Listed below are the formation energy, lattice parameter a and lattice parameter b of 6 crystals of space group I2_12_12_1 that contain selenium, as calculated with HSE06 in the unnamed plane-wave code.

| crystal | formation energy (eV/atom) | a (Å) | b (Å) |
|---|---|---|---|
| Zn2HgSe3 | -0.518 | 4.135 | 7.00 |
| ZnCd2Se3 | -0.657 | 4.107 | 7.27 |
| Zn2CdSe3 | -0.669 | 4.114 | 6.96 |
| AlAgSeS | -0.833 | 5.798 | 5.95 |
| LiInSeS | -1.041 | 5.786 | 5.90 |
| LiGaSeS | -1.100 | 5.654 | 5.78 |

In most cases, the lattice parameter b is smaller where the lattice parameter a is larger. An exception to this tendency is provided by AlAgSeS and LiGaSeS: AlAgSeS has the larger lattice parameter a of the two (5.798 Å against 5.654 Å), yet its lattice parameter b (5.95 Å) is larger than that of LiGaSeS (5.78 Å). The largest lattice parameter a in the table is found for AlAgSeS (5.798 Å), and the smallest lattice parameter a for ZnCd2Se3 (4.107 Å). The 3 crystals that contain sulfur have a mean lattice parameter a of 5.746 Å, compared with 4.119 Å for the remaining crystals.